Defect formation energy, maximum shift of a host atom and outward shift of the neighbours of 8 gallium vacancies, from LDA calculations in GPAW.

| crystal | crystal structure | defect | defect formation energy (eV) | max. shift of a host atom (Å) | mean outward shift of neighbours (Å) |
|---|---|---|---|---|---|
| GaIn2As3 | I-4m2 | Ga vacancy, cell of 29 atoms | 3.246 | 0.295 | -0.284 |
| AlGaInAs3 | Pmm2 | Ga vacancy, cell of 23 atoms | 3.261 | 0.558 | -0.312 |
| Nb2GaC | P6_3/mmc | Ga vacancy, cell of 31 atoms | 2.914 | 0.078 | -0.015 |
| YTi2Ga4 | I4/mmm | Ga vacancy, cell of 27 atoms | 2.346 | 0.159 | -0.028 |
| GaAlP2 | Cm | Ga vacancy (site 2 of 2), cell of 31 atoms | 4.383 | 0.178 | -0.092 |
| KGa3 | I-4m2 | Ga vacancy (4-fold site), cell of 23 atoms | 0.993 | 0.568 | -0.566 |
| GaInTe2 | R-3m | Ga vacancy, cell of 27 atoms | 0.244 | 0.104 | -0.029 |
| Ga2Cu | P4/mmm | Ga vacancy, cell of 23 atoms | 1.053 | 0.140 | -0.071 |

The Ga vacancy in Nb2GaC tops the table in outward shift of the neighbours with -0.015 Å, and the Ga vacancy in KGa3 comes last with -0.566 Å. Maximum shift of a host atom tends to fall as outward shift of the neighbours rises in this table. The Ga vacancy in YTi2Ga4 and the Ga vacancy in GaInTe2 go against this. The Ga vacancy in YTi2Ga4 has the larger outward shift of the neighbours (-0.028 Å against -0.029 Å) but a larger maximum shift of a host atom (0.159 Å against 0.104 Å). All defects are neutral. Energies assume exchange of atoms with the pure elements.